Selenium vacancies in crystals that contain selenium compared by density of states near the Fermi level, maximum shift of a host atom and outward shift of the neighbours

Below are density of states near the Fermi level, maximum shift of a host atom and outward shift of the neighbours of 11 selenium vacancies in crystals that contain selenium, calculated with PBE+D3(BJ) using GPAW 26.7.0.

```
crystal   crystal structure                                                defect  DOS within 0.4 eV of the Fermi level (states/eV per atom)  max. shift of a host atom (Å)  mean outward shift of neighbours (Å)
NbSnSe4               P-3m1           Se vacancy (next to 3 Sn), cell of 23 atoms                                                      0.408                            0.5                                  -0.1
TaMo3Se8              P-6m2            Se vacancy (site 3 of 4), cell of 35 atoms                                                      0.258                            0.1                                   0.0
TiPtSe4               P-3m1           Se vacancy (next to 3 Pt), cell of 23 atoms                                                      0.384                            0.0                                   0.0
TaSnSe4                P2/m  Se vacancy (next to 2 Sn and 1 Ta), cell of 23 atoms                                                      0.287                            0.5                                   0.0
CuSe                 P4/nmm                          Se vacancy, cell of 31 atoms                                                      0.678                            0.1                                   0.1
NbMoSe3S               P3m1            Se vacancy (site 1 of 3), cell of 23 atoms                                                      0.290                            0.2                                   0.1
NbMoSe4               P-6m2           Se vacancy (next to 3 Nb), cell of 23 atoms                                                      0.273                            0.3                                   0.2
NbWSe4                P-6m2           Se vacancy (next to 3 Nb), cell of 23 atoms                                                      0.277                            0.3                                   0.2
TiSn3Se8               P2/m            Se vacancy (site 1 of 3), cell of 23 atoms                                                      0.354                            0.2                                   0.2
Ta3NbSe8              P-6m2            Se vacancy (site 4 of 4), cell of 35 atoms                                                      0.511                            0.5                                   0.3
TiMoSe4               P-6m2           Se vacancy (next to 3 Ti), cell of 23 atoms                                                      0.302                            0.6                                   0.3
```

Here the density of states near the Fermi level and the outward shift of the neighbours look unrelated.